We calculated the elastic constant C13, elastic constant C44, density and minimum optical phonon frequency of 10 crystals that contain platinum with PET-OMat-S. The runs were done in UPET. The table below collects the results.

```
crystal     structure  C13 (GPa)  C44 (GPa)  density (g/cm³)  min. optical phonon at Γ (cm⁻¹)
Mn4Ni5Pt       P4/mmm        168        100             9.45                            68.75
Sc4GaPt3         R-3m         86         22             9.45                            26.46
TiNiPtRu         P4mm        192         90            11.90                           103.28
V2NiPtSi2         R3m        110         52             7.58                            98.87
Ni3Pt3Pb2       P-4m2        126         47            15.40                            53.49
NiPtGe          I-4m2        143         43            11.70                           126.03
Fe2CoPt5       P4/mmm        129        115            16.61                            69.53
Pt2Ir2SiGe       P3m1        161         84            15.41                            85.22
Pt4Mo            I4/m        214        137            18.83                           107.39
Co2Ni5Pt       P4/mmm        147        131            10.97                           118.01
```

A higher elastic constant C44 usually goes with a higher elastic constant C13 in this set. An exception appears for Fe2CoPt5 and Pt2Ir2SiGe. Their elastic constants C44 are 115 GPa and 84 GPa, so the elastic constant C44 of Fe2CoPt5 is higher. Their elastic constants C13 are 129 GPa and 161 GPa, so the elastic constant C13 of Fe2CoPt5 is lower. The comparison of Co2Ni5Pt with TiNiPtRu gives another counterexample. For Co2Ni5Pt, the elastic constant C44 is 131 GPa, and for TiNiPtRu, it is 90 GPa. Despite the higher elastic constant C44, Co2Ni5Pt has an elastic constant C13 of 147 GPa, which is lower than the 192 GPa of TiNiPtRu. Among these crystals, the elastic constant C44 is highest for Pt4Mo (137 GPa). It is lowest for Sc4GaPt3 (22 GPa).